This record gives calculated distance to the site's neighbours, substitution energy and change in volume per atom for 6 boron-doped crystals. The calculations were run in the unnamed plane-wave code with PBEsol.

| crystal | crystal structure | defect | mean distance to neighbours (Å) | substitution energy (eV) | change in volume (%) |
|---|---|---|---|---|---|
| Hf3TiN4 | C2/m | B-doped, cell of 48 atoms | 2.215 | 2.39 | 0.756 |
| Si3Ge3SnC | Pmm2 | B-doped, cell of 32 atoms | 2.079 | -0.96 | 0.976 |
| Ta2CN | Cmc2_1 | B-doped, cell of 32 atoms | 2.266 | 3.67 | 1.147 |
| Zr2Al4C5 | R-3m | B-doped, cell of 33 atoms | 2.084 | 2.13 | 1.353 |
| NbN | NiAs type | B-doped, cell of 36 atoms | 2.208 | 1.89 | 0.668 |
| Cu2ZnSnSe4 | I-42m | B-doped, cell of 32 atoms | 2.119 | 1.25 | -4.815 |

B-doped Ta2CN came out with the highest substitution energy, 3.67 eV. At the other end, B-doped Si3Ge3SnC gave -0.96 eV. A higher substitution energy mostly went together with a larger distance to the site's neighbours. The trend did not hold for B-doped Zr2Al4C5 compared with B-doped NbN. Although B-doped Zr2Al4C5 had the higher substitution energy (2.13 eV versus 1.89 eV), its distance to the site's neighbours (2.084 Å) was smaller than that of B-doped NbN (2.208 Å). Averaged over the 3 crystals that contain nitrogen, the substitution energy was 2.65 eV. For the rest it was 0.81 eV. All defects were neutral, and their energies referred to atoms exchanged with the pure elements.